**Table of mean nearest-neighbour distances for crystals that contain ruthenium**

The table below gives calculated mean nearest-neighbour distances for 7 crystals that contain ruthenium, obtained with PBEsol as implemented in GPAW 26.7.0. The column giving mean atomic mass is obtained from each formula and is not an outcome of the calculations.

```
crystal           mean atomic mass (u)  mean nearest-neighbour distance (Å)
Ti2Ru2CN (I-4m2)                 53.98                               2.0316
CoIrRuSi6 (I4mm)                 57.86                               2.3680
Al5Ru3Mo3 (Cm)                   66.00                               2.5927
PdRuSiGe (P2_1)                  77.05                               2.4707
NbAlRu2 (P4/mmm)                 80.51                               2.6447
NbRu (Cmmm)                      96.99                               2.6393
LaRu4Sb12 (Im-3)                117.90                               2.6535
```

LaRu4Sb12 has the largest mean nearest-neighbour distance of all entries, at 2.6535 Å. At the other end is Ti2Ru2CN, with 2.0316 Å. As a rule, though not without exception, a larger mean nearest-neighbour distance is accompanied by a higher mean atomic mass in this set. One counter-example is Al5Ru3Mo3, whose mean nearest-neighbour distance of 2.5927 Å is larger than the 2.4707 Å of PdRuSiGe. Even so, its mean atomic mass is lower, at 66.00 u compared with 77.05 u.